This table gathers calculated values of the distance to the site's neighbours, change in volume per atom and substitution energy for 9 point defects in crystals that contain silicon. All of them come from MACE-MPA-0 calculations run in MACE.

| crystal | crystal structure | defect | mean distance to neighbours (Å) | change in volume (%) | substitution energy (eV) |
|---|---|---|---|---|---|
| Si3C | P3m1 | P-doped, cell of 36 atoms | 2.329 | 4.6 | -0.7 |
| Mo3Si | Pm-3n | As-doped, cell of 32 atoms | 2.792 | 0.4 | 1.3 |
| Si3Ge | P3m1 | Al-doped, cell of 36 atoms | 2.465 | 0.8 | 0.4 |
| WSi2 | I4/mmm | Ir-doped, cell of 27 atoms | 2.628 | 0.4 | 1.1 |
| Fe5SiB2 | I4/mcm | Ga-doped, cell of 32 atoms | 2.429 | 1.5 | 1.0 |
| AlSi2O6 | C222 | Ga-doped, cell of 36 atoms | 1.820 | 0.8 | 3.4 |
| Al2SiO5 | Pnnm | Zn-doped, cell of 32 atoms | 2.107 | 2.4 | 5.3 |
| SiO2 | P4_2/mnm | Al-doped, cell of 48 atoms | 1.879 | 0.3 | 0.0 |
| Li2TiSiO5 | P4/nmm | Zr-doped, cell of 36 atoms | 1.936 | 1.9 | -0.3 |

Of the crystals in the table, As-doped Mo3Si has the largest distance to the site's neighbours, at 2.792 Å, and Ga-doped AlSi2O6 the smallest distance to the site's neighbours, at 1.820 Å. The distance to the site's neighbours gives little indication of the change in volume per atom here, since the two do not follow each other in any clear way.